The table below lists the longitudinal speed of sound and elastic constant C12 of 17 crystals that contain potassium, all calculated with SevenNet-l3i5 in SevenNet.

\begin{tabular}{lrrr}
\hline
crystal & structure & longitudinal speed of sound (km/s) & C12 (GPa) \\
\hline
KSnF3 & cubic perovskite & 4.265 & 21 \\
KNaNb2O6 & R3m & 5.863 & 93 \\
RbKMg2F6 & P4/mmm & 5.870 & 40 \\
KPbF3 & cubic perovskite & 3.798 & 18 \\
KLaSn2O6 & P4/mmm & 6.447 & 77 \\
KLi2AsO4 & I-42m & 5.388 & 42 \\
RbKCd2F6 & Fm-3m & 4.511 & 31 \\
KHgCl3 & cubic perovskite & 3.249 & 19 \\
KBiF4 & R-3m & 3.700 & 41 \\
KInSe2 & R-3m & 3.419 & 30 \\
KCeRu2O6 & P4/mmm & 6.415 & 104 \\
KNaTaNbO6 & R3 & 5.665 & 107 \\
KRu2BiO6 & P4/mmm & 5.785 & 125 \\
K2NbBiO6 & Fm-3m & 6.520 & 47 \\
RbKCa2F6 & Fm-3m & 5.291 & 19 \\
Cs3K2AgSb2 & R-3m & 2.063 & 7 \\
RbKBr2 & P4/mmm & 2.619 & 4 \\
\hline
\end{tabular}

The longitudinal speed of sound generally follows the elastic constant C12. Crystals with a higher elastic constant C12 mostly show a higher longitudinal speed of sound, even if not all of them do. KRu2BiO6 and K2NbBiO6 go against this trend. KRu2BiO6 has the higher elastic constant C12 (125 GPa against 47 GPa), yet its longitudinal speed of sound is lower, at 5.785 km/s against 6.520 km/s.

A further case involves KBiF4 and RbKCa2F6: although KBiF4 has the higher elastic constant C12, 41 GPa to the 19 GPa of RbKCa2F6, the longitudinal speed of sound of KBiF4 is lower, 3.700 km/s against 5.291 km/s. On average, the longitudinal speed of sound is 6.012 km/s for the 7 crystals that contain oxygen and 3.879 km/s for the others. Of all the crystals here, K2NbBiO6 has the highest longitudinal speed of sound (6.520 km/s) and Cs3K2AgSb2 the lowest (2.063 km/s).